# Point defects in crystals that contain arsenic: computed gap between filled and empty levels, maximum shift of a host atom and outward shift of the neighbours

Below you find the gap between filled and empty levels, maximum shift of a host atom and outward shift of the neighbours for 6 point defects in crystals that contain arsenic. The numbers are calculated values. We used PBEsol in CP2K 2026.2.

| crystal | crystal structure | defect | gap between filled and empty levels (eV) | max. shift of a host atom (Å) | mean outward shift of neighbours (Å) |
|---|---|---|---|---|---|
| Al3Ga2InAs6 | Cm | In-on-Al antisite (site 3 of 3), cell of 24 atoms | 0.5 | 0.16 | 0.118 |
| Al2GaAs3 | I-4m2 | Al-on-Ga antisite, cell of 30 atoms | 1.2 | 0.00 | 0.003 |
| Al6GaAs6P | Cm | P-on-As antisite (site 6 of 6), cell of 28 atoms | 1.4 | 0.08 | −0.071 |
| Al2SbAs | P3m1 | Sb vacancy, cell of 35 atoms | 0.0 | 0.85 | −0.201 |
| ZnCdSn2As4 | I-4 | Zn vacancy, cell of 39 atoms | 0.0 | 0.34 | −0.333 |
| GaIn2AsP2 | P3m1 | In vacancy (next to 3 As and 1 P), cell of 23 atoms | 0.0 | 0.47 | −0.395 |

Compare the gap between filled and empty levels with the maximum shift of a host atom. On the whole, a larger gap between filled and empty levels comes with a smaller maximum shift of a host atom. The tendency does not always hold. For the P-on-As antisite in Al6GaAs6P the gap between filled and empty levels is 1.4 eV, for the Al-on-Ga antisite in Al2GaAs3 it is 1.2 eV. The maximum shift of a host atom of the P-on-As antisite in Al6GaAs6P is 0.08 Å, which is larger than the 0.00 Å of the Al-on-Ga antisite in Al2GaAs3.